Data on crystals with the cubic perovskite structure: effective electron mass and minimum direct gap

The following data cover 12 crystals with the cubic perovskite structure. Their effective electron mass and minimum direct gap were calculated with GLLB-SC, using GPAW 26.7.0. The structures used had previously been relaxed with r2SCAN. Mean atomic masses are taken from the formulae and do not come from the calculations.

```
crystal  electron mass (mₑ)  mean atomic mass (u)  minimum direct gap (eV)
BaTiO3                0.770                 46.64                     3.78
SrTiO3                0.744                 36.70                     4.22
CaTiO3                0.715                 27.19                     4.42
BaZrO3                0.583                 55.31                     6.35
KCdF3                 0.531                 41.70                     8.00
CsCdF3                0.477                 60.46                     7.43
PbZrO3                0.341                 69.28                     4.66
CsPbCl3               0.315                 89.29                     3.59
RbPbCl3               0.307                 79.80                     3.51
SnPbO3                0.302                 74.78                     4.64
KPbBr3                0.245                 97.20                     2.91
BaSnO3                0.227                 60.81                     3.22
```

The largest effective electron mass in the table belongs to BaTiO3, at 0.770 mₑ, and the smallest to BaSnO3, at 0.227 mₑ. There is a general tendency for a higher mean atomic mass to be accompanied by a smaller effective electron mass.

The tendency does not hold for CsPbCl3 and BaSnO3. Here the crystal with the higher mean atomic mass, CsPbCl3 (89.29 u against 60.81 u), has the larger effective electron mass (0.315 mₑ against 0.227 mₑ). The comparison of BaTiO3 with CaTiO3 gives a further exception. The mean atomic mass is 46.64 u for BaTiO3 and 27.19 u for CaTiO3, so BaTiO3 has the higher mean atomic mass, yet its effective electron mass of 0.770 mₑ is larger than the value of 0.715 mₑ for CaTiO3. With mean atomic masses of 60.46 u and 60.81 u, CsCdF3 and BaSnO3 are hardly distinguishable by mean atomic mass, yet the effective electron mass is 0.477 mₑ for the one and 0.227 mₑ for the other. Of the crystals listed, 3 contain titanium. Their mean effective electron mass is 0.743 mₑ, compared with 0.370 mₑ for the others. Going down the group, the effective electron mass increases steadily: CaTiO3 0.715 mₑ, SrTiO3 0.744 mₑ, BaTiO3 0.770 mₑ.